I ran PBE+D3(BJ) calculations in GPAW for 8 sheets that contain bromine and collected their mean nearest-neighbour distance and interlayer binding energy in the table below.

```
crystal                         form  mean nearest-neighbour distance (Å)  binding energy of the two layers (J/m²)
Zn2PBr          parallel, Br over Br                               2.3639                                     0.28
ZrBrN         turned 180°, Br over N                               2.3861                                     0.30
Hf2IBrN2         parallel, I over Br                               2.4215                                     0.25
NiBrCl       turned 180°, Cl over Br                               2.4450                                     0.17
PtBrCl       turned 180°, Br over Br                               2.5640                                     0.38
ZrTiBr2   parallel, Br over a hollow                               2.6860                                     0.36
ZrAsBr       turned 180°, As over Br                               2.6870                                     0.27
InBiPBr      turned 180°, Bi over Br                               2.8309                                     0.30
```

Comparing mean nearest-neighbour distance with interlayer binding energy across these crystals gives no recognisable trend. InBiPBr has the largest mean nearest-neighbour distance in the table, at 2.8309 Å, and Zn2PBr the smallest mean nearest-neighbour distance, at 2.3639 Å.